Crystals that contain iridium: calculated elastic constant C44, heat capacity at 300 K, volume per atom and elastic constant C13

The following table contains calculated values of the elastic constant C44, heat capacity at 300 K, volume per atom and elastic constant C13 for 9 crystals that contain iridium. The calculations were performed in UPET with PET-OMAD-S.

\begin{tabular}{lrrrr}
\hline
crystal & C44 (GPa) & isobaric heat capacity at 300 K (J/(K·mol of atoms)) & volume per atom (Å³) & C13 (GPa) \\
\hline
Hg2Ir (P4/mmm) & 68.82 & 24.66 & 20.9 & 110 \\
Al2RhIr (P4/mmm) & 121.58 & 22.65 & 13.2 & 150 \\
IrRu2 (CdI2 type) & 213.56 & 23.90 & 13.6 & 156 \\
TaCu2Ir (P4/mmm) & 89.42 & 25.40 & 13.7 & 160 \\
Co3IrSi4 (R3) & 97.83 & 21.98 & 11.3 & 163 \\
Al3PtRhIr (P4mm) & 102.85 & 23.12 & 13.6 & 176 \\
TaRh2Ir (P4/mmm) & 206.72 & 24.05 & 14.3 & 192 \\
IrO2 (rutile) & 113.85 & 17.30 & 10.5 & 203 \\
IrRu (WC type) & 161.62 & 23.72 & 13.7 & 217 \\
\hline
\end{tabular}

The data indicate that volume per atom and heat capacity at 300 K tend to increase together. A larger volume per atom is mostly accompanied by a higher heat capacity at 300 K. The tendency is not followed by TaRh2Ir and TaCu2Ir. Here TaRh2Ir has the larger volume per atom, 14.3 Å³ compared with 13.7 Å³, while its heat capacity at 300 K of 24.05 J/(K·mol of atoms) is lower than the value of 25.40 J/(K·mol of atoms) for TaCu2Ir. The highest heat capacity at 300 K in the table belongs to TaCu2Ir (25.40 J/(K·mol of atoms)). The lowest belongs to IrO2 (17.30 J/(K·mol of atoms)).